## The density, mean nearest-neighbour distance and formation energy of crystals that contain ruthenium

The table lists the calculated density, mean nearest-neighbour distance and formation energy of 15 crystals that contain ruthenium, obtained at the PBEsol level with the unnamed plane-wave code.

```json
[
  {"crystal": "RuO3 (P6_322)", "density (g/cm³)": 5.95, "mean nearest-neighbour distance (Å)": 1.878, "formation energy (eV/atom)": -0.849},
  {"crystal": "GaCoCuRu (P4mm)", "density (g/cm³)": 10.04, "mean nearest-neighbour distance (Å)": 2.482, "formation energy (eV/atom)": 0.046},
  {"crystal": "NbRuGe2 (I-4m2)", "density (g/cm³)": 9.28, "mean nearest-neighbour distance (Å)": 2.620, "formation energy (eV/atom)": -0.136},
  {"crystal": "Al2CuRu3 (P-3m1)", "density (g/cm³)": 8.99, "mean nearest-neighbour distance (Å)": 2.542, "formation energy (eV/atom)": -0.257},
  {"crystal": "V7Ru (I4/mmm)", "density (g/cm³)": 7.37, "mean nearest-neighbour distance (Å)": 2.533, "formation energy (eV/atom)": -0.180},
  {"crystal": "Ni3Ru5Si2Ge2 (Pm)", "density (g/cm³)": 9.81, "mean nearest-neighbour distance (Å)": 2.400, "formation energy (eV/atom)": -0.320},
  {"crystal": "V3RuCN3 (P3m1)", "density (g/cm³)": 7.24, "mean nearest-neighbour distance (Å)": 2.013, "formation energy (eV/atom)": -0.731},
  {"crystal": "PtRu (WC type)", "density (g/cm³)": 17.30, "mean nearest-neighbour distance (Å)": 2.697, "formation energy (eV/atom)": 0.120},
  {"crystal": "Al5NiRu (R3m)", "density (g/cm³)": 4.85, "mean nearest-neighbour distance (Å)": 2.584, "formation energy (eV/atom)": -0.232},
  {"crystal": "TaAlNiRu (P4mm)", "density (g/cm³)": 11.09, "mean nearest-neighbour distance (Å)": 2.575, "formation energy (eV/atom)": -0.451},
  {"crystal": "Al4Ni3Ru (P4/mmm)", "density (g/cm³)": 6.60, "mean nearest-neighbour distance (Å)": 2.496, "formation energy (eV/atom)": -0.689},
  {"crystal": "KMnRuAs2 (I-4m2)", "density (g/cm³)": 5.61, "mean nearest-neighbour distance (Å)": 2.607, "formation energy (eV/atom)": -0.347},
  {"crystal": "MnRu5Sn6 (C2/m)", "density (g/cm³)": 9.17, "mean nearest-neighbour distance (Å)": 2.669, "formation energy (eV/atom)": -0.051},
  {"crystal": "CoRu2Sn (P4_2/mmc)", "density (g/cm³)": 11.08, "mean nearest-neighbour distance (Å)": 2.608, "formation energy (eV/atom)": 0.211},
  {"crystal": "TaRuGe2 (Heusler)", "density (g/cm³)": 11.83, "mean nearest-neighbour distance (Å)": 2.690, "formation energy (eV/atom)": -0.002}
]
```

Broadly, the crystals with the higher formation energies were also those with the larger mean nearest-neighbour distances. A counterexample came from GaCoCuRu and KMnRuAs2: with 0.046 eV/atom the formation energy of GaCoCuRu was higher than the -0.347 eV/atom of KMnRuAs2, but its mean nearest-neighbour distance of 2.482 Å was smaller than 2.607 Å. At one end of the range was PtRu, with a mean nearest-neighbour distance of 2.697 Å. At the other was RuO3, with 1.878 Å.